**Crystals of space group P3m1 that contain silicon and their calculated maximum zone-centre phonon frequency without LO shift, lattice parameter a and Debye temperature**

The following table gives maximum zone-centre phonon frequency without LO shift, lattice parameter a and Debye temperature for 12 crystals of space group P3m1 that contain silicon. The values were obtained from PBE calculations performed with VASP 6.6.1.

```json
[
  {"crystal": "ZnSiN2", "max. phonon at Γ, no LO shift (cm⁻¹)": 985.1, "a (Å)": 3.0726, "elastic Debye temperature (K)": 663},
  {"crystal": "MgSiN2", "max. phonon at Γ, no LO shift (cm⁻¹)": 1024.5, "a (Å)": 3.1084, "elastic Debye temperature (K)": 776},
  {"crystal": "Si5SnC6", "max. phonon at Γ, no LO shift (cm⁻¹)": 907.7, "a (Å)": 3.1794, "elastic Debye temperature (K)": 906},
  {"crystal": "Si4SnC5", "max. phonon at Γ, no LO shift (cm⁻¹)": 905.4, "a (Å)": 3.1931, "elastic Debye temperature (K)": 871},
  {"crystal": "TaNbSi", "max. phonon at Γ, no LO shift (cm⁻¹)": 414.0, "a (Å)": 3.3585, "elastic Debye temperature (K)": 261},
  {"crystal": "HgSiPN", "max. phonon at Γ, no LO shift (cm⁻¹)": 914.5, "a (Å)": 3.6385, "elastic Debye temperature (K)": 329},
  {"crystal": "HgSiAsN", "max. phonon at Γ, no LO shift (cm⁻¹)": 876.5, "a (Å)": 3.7601, "elastic Debye temperature (K)": 278},
  {"crystal": "Si3Ge", "max. phonon at Γ, no LO shift (cm⁻¹)": 480.9, "a (Å)": 3.8947, "elastic Debye temperature (K)": 521},
  {"crystal": "Si5Ge", "max. phonon at Γ, no LO shift (cm⁻¹)": 493.3, "a (Å)": 3.8962, "elastic Debye temperature (K)": 554},
  {"crystal": "HgSiSbN", "max. phonon at Γ, no LO shift (cm⁻¹)": 817.5, "a (Å)": 3.9561, "elastic Debye temperature (K)": 222},
  {"crystal": "HgSiBiN", "max. phonon at Γ, no LO shift (cm⁻¹)": 782.0, "a (Å)": 4.0335, "elastic Debye temperature (K)": 160},
  {"crystal": "Si3Sn", "max. phonon at Γ, no LO shift (cm⁻¹)": 449.1, "a (Å)": 4.0519, "elastic Debye temperature (K)": 405}
]
```

In general, the lattice parameter a is smaller where the Debye temperature is higher, although the trend is not strict. Si5Ge and TaNbSi run against this tendency. The Debye temperature of Si5Ge is higher (554 K against 261 K), yet its lattice parameter a is larger (3.8962 Å against 3.3585 Å). A further exception concerns Si5SnC6 and ZnSiN2. Si5SnC6 has the higher Debye temperature (906 K against 663 K), yet its lattice parameter a (3.1794 Å) is larger than that of ZnSiN2 (3.0726 Å). Of all entries, the Debye temperature is highest for Si5SnC6, at 906 K, and lowest for HgSiBiN, at 160 K.